For 13 crystals that contain sulfur, the minimum direct gap, effective hole mass, volume per atom and density were calculated with OFR2. The program used was VASP. The table below shows the results.

| crystal | structure | minimum direct gap (eV) | hole mass (mₑ) | volume per atom (Å³) | density (g/cm³) |
|---|---|---|---|---|---|
| MgPb2SeS2 | P-3m1 | 0.98 | 0.249 | 23.75 | 6.78 |
| HgPb2SeS2 | P-3m1 | 0.77 | 0.500 | 24.83 | 8.45 |
| ScAgS2 | P3m1 | 2.05 | 0.472 | 20.38 | 4.42 |
| Cu2HgSiS4 | I-42m | 0.51 | 0.371 | 18.96 | 5.30 |
| Cd6SeS5 | P3m1 | 0.89 | 0.393 | 25.47 | 4.96 |
| Ba5Se4S | Immm | 2.17 | 0.531 | 34.46 | 4.99 |
| Mg5Se4S | Immm | 2.14 | 0.604 | 19.36 | 4.03 |
| Na2AlGaS4 | I-4 | 3.33 | 0.736 | 22.11 | 2.54 |
| AlGaAu2S4 | I-4 | 0.50 | 0.322 | 20.72 | 6.20 |
| CdPb2SeS2 | P-3m1 | 0.89 | 0.521 | 24.55 | 7.55 |
| Mg2Zn2CdS5 | I-4m2 | 2.26 | 0.600 | 21.50 | 3.49 |
| ScCdPS | R3m | 2.25 | 1.807 | 25.17 | 3.63 |
| AlCdPS | R3m | 2.00 | 0.362 | 22.23 | 3.78 |

- In general, the minimum direct gap is larger where the effective hole mass is larger, although there are exceptions.
- HgPb2SeS2 and AlCdPS do not follow this tendency. HgPb2SeS2 has the larger effective hole mass (0.500 mₑ against 0.362 mₑ), but its minimum direct gap is smaller (0.77 eV against 2.00 eV).
- Among these crystals, the effective hole mass ranges from 0.249 mₑ for MgPb2SeS2 to 1.807 mₑ for ScCdPS.